**Calculated density and Fermi velocity of crystals of space group I4/mmm**

This table lists the density and Fermi velocity of 11 crystals of space group I4/mmm, calculated with r2SCAN in VASP.

| crystal | density (g/cm³) | mean Fermi velocity (×10⁵ m/s) |
|---|---|---|
| CsS2 | 3.07 | 1.9 |
| LaSi2 | 4.13 | 7.7 |
| ZrSi2 | 4.98 | 5.1 |
| Al2Pb | 6.58 | 11.9 |
| LiCu3 | 7.07 | 9.3 |
| TiIn2 | 7.27 | 4.1 |
| NbGe2 | 8.12 | 7.5 |
| LuC2 | 8.61 | 10.5 |
| NbNi3 | 9.26 | 4.2 |
| Ru2Mo | 11.52 | 4.4 |
| Hf2Cu | 12.62 | 3.9 |

The Fermi velocity doesn't follow the density in any obvious pattern across this table. Among these, Hf2Cu has the highest density (12.62 g/cm³) and CsS2 has the lowest density (3.07 g/cm³).